### Shear modulus, density and longitudinal speed of sound for crystals that contain gallium

The data cover 16 crystals that contain gallium. Their shear modulus, density and longitudinal speed of sound were computed in UPET at the PET-OMAD-S level.

```
crystal                shear modulus (GPa)  density (g/cm³)  longitudinal speed of sound (km/s)
Ti4Al3Ga (Cmmm)                       62.6             4.56                                6.53
Al2GaInP4 (P-42m)                     38.0             3.50                                6.04
Ga3AsPN (Imm2)                        47.8             5.19                                5.52
AlGa2As2N (I-4m2)                     41.7             4.97                                5.39
Ga2InP3 (P3m1)                        36.6             4.40                                5.24
GaInS3 (R32)                          27.8             4.67                                5.08
Ga3In4As2P5 (R3m)                     33.6             4.83                                4.77
Ga3SbAsP (Imm2)                       35.1             5.13                                4.63
Ga4SbAs3 (I-42m)                      36.8             5.39                                4.49
AlGaIn2As4 (Cm)                       29.0             5.10                                4.36
AlGaIn4As6 (P3m1)                     27.4             5.26                                4.19
Ga4In3As5N2 (R3m)                     20.9             5.71                                4.15
Al4GaIn2Sb7 (Imm2)                    24.9             4.90                                4.05
AlGaBiAs (I2_12_12_1)                 27.1             5.88                                3.85
GaInF6 (R-3)                          28.4             4.63                                3.67
LiGa2CuTe4 (I-4)                      17.4             5.36                                3.45
```

A higher shear modulus tends to go with a higher longitudinal speed of sound. The rule does not hold for every pair. Ga4SbAs3 and GaInS3 go against this tendency. Ga4SbAs3 has the higher shear modulus of the two (36.8 GPa against 27.8 GPa). Yet its longitudinal speed of sound is lower (4.49 km/s against 5.08 km/s). The shear modulus ranges from 17.4 GPa for LiGa2CuTe4 to 62.6 GPa for Ti4Al3Ga.